Table of maximum gap near the Fermi level and maximum atomic spin moment for aluminium-doped crystals

The table below lists the maximum gap near the Fermi level and maximum atomic spin moment of 7 aluminium-doped crystals, calculated with HSE06@PBE in GPAW 26.7.0. The crystal structures were relaxed beforehand with r2SCAN.

| crystal | crystal structure | defect | max. gap near the Fermi level (eV) | max. spin moment of an atom (μB) |
|---|---|---|---|---|
| CaMgC2O6 | R-3 | Al-doped, cell of 40 atoms | 5.317 | 0.17 |
| Si2GeSnO8 | P1 | Al-doped, cell of 24 atoms | 3.976 | 0.20 |
| Li2GeO3 | Cmc2_1 | Al-doped, cell of 36 atoms | 3.994 | 0.24 |
| Ge3Sb2O9 | – | Al-doped, sheet, cell of 28 atoms | 4.423 | 0.16 |
| SiGe3O8 | C2 | Al-doped, cell of 24 atoms | 5.045 | 0.13 |
| GeSnO4 | Pc | Al-doped, cell of 24 atoms | 2.650 | 0.26 |
| K2CdSe2O6 | R-3m | Al-doped, cell of 44 atoms | 4.181 | 0.17 |

- The maximum atomic spin moment ranges from 0.13 μB for Al-doped SiGe3O8 to 0.26 μB for Al-doped GeSnO4.
- In general, the larger the maximum atomic spin moment, the smaller the maximum gap near the Fermi level, although the trend is not strict.
- Compare Al-doped CaMgC2O6 and Al-doped Ge3Sb2O9: the maximum atomic spin moment is 0.17 μB for Al-doped CaMgC2O6 and 0.16 μB for Al-doped Ge3Sb2O9, so Al-doped CaMgC2O6 has the larger maximum atomic spin moment. Its maximum gap near the Fermi level, however, is larger: 5.317 eV against 4.423 eV.